# Computed density and maximum zone-centre phonon frequency without LO shift for crystals of space group Cmmm

The values in the table below are the density and maximum zone-centre phonon frequency without LO shift of 9 crystals of space group Cmmm, calculated with PET-OMat-S using UPET 0.3.1. The mean atomic mass follows from the formula of each crystal and is not one of the calculated results.

| crystal | density (g/cm³) | max. phonon at Γ, no LO shift (cm⁻¹) | mean atomic mass (u) |
|---|---|---|---|
| TiSi | 4.315 | 368 | 38.0 |
| VCoO4 | 5.066 | 684 | 29.0 |
| NbCrO4 | 5.075 | 761 | 34.8 |
| CrSnO4 | 5.769 | 717 | 39.1 |
| PtRuS4 | 6.436 | 415 | 70.7 |
| Al6Co2RhRu3 | 7.332 | 401 | 57.2 |
| MnFe3Co2 | 8.298 | 302 | 56.7 |
| Fe3Co2Pt | 10.689 | 254 | 80.1 |
| FeCoPt2 | 15.239 | 237 | 126.2 |

Of all the crystals in the table, NbCrO4 has the highest maximum zone-centre phonon frequency without LO shift, at 761 cm⁻¹, while FeCoPt2 has the lowest, at 237 cm⁻¹. The maximum zone-centre phonon frequency without LO shift tends to move opposite to the mean atomic mass, in the sense that crystals whose mean atomic mass is higher mostly have a lower maximum zone-centre phonon frequency without LO shift.

PtRuS4 and TiSi go against the trend. With a mean atomic mass of 70.7 u, PtRuS4 lies above TiSi at 38.0 u, while its maximum zone-centre phonon frequency without LO shift is higher, at 415 cm⁻¹ against 368 cm⁻¹. The 3 crystals that contain oxygen have a mean maximum zone-centre phonon frequency without LO shift of 721 cm⁻¹, while the others average 330 cm⁻¹.